### Table: minimum direct gaps of crystals of space group R3m

For 13 crystals of space group R3m, the minimum direct gaps were calculated with r2SCAN using VASP 6.6.1, and the results are collected in the table below. Before these calculations, all structures were relaxed using PBEsol. Note the mean atomic mass column: it comes straight from the formula rather than from the calculations.

| crystal | mean atomic mass (u) | minimum direct gap (eV) |
|---|---|---|
| Al2Ga3Bi2Sb3 | 104.6 | 0.147 |
| Cd3Hg2Se3S2 | 103.9 | 0.211 |
| AlIn6As3P4 | 76.0 | 0.696 |
| ScSbSe3 | 80.7 | 0.937 |
| Cd4PbTe4Se | 124.6 | 1.069 |
| MgCdTeS | 74.1 | 1.135 |
| Ga2AsP | 61.3 | 1.461 |
| Y2Sc2GaN5 | 40.7 | 1.528 |
| Al2GaInP4 | 45.3 | 1.689 |
| Zn3Al2O6 | 31.5 | 2.199 |
| GaAlP2 | 39.7 | 2.312 |
| Zr2HfTiO8 | 44.7 | 2.511 |
| MgGaInO4 | 39.0 | 2.848 |

Crystals with a higher mean atomic mass tend to have a smaller minimum direct gap, although the trend is not perfect. Compare Cd4PbTe4Se with Cd3Hg2Se3S2: Cd4PbTe4Se has the higher mean atomic mass (124.6 u against 103.9 u) but the larger minimum direct gap (1.069 eV against 0.211 eV). The 3 crystals that contain oxygen have a mean minimum direct gap of 2.519 eV, compared with 1.119 eV for the others. The minimum direct gap ranges from 0.147 eV for Al2Ga3Bi2Sb3 to 2.848 eV for MgGaInO4.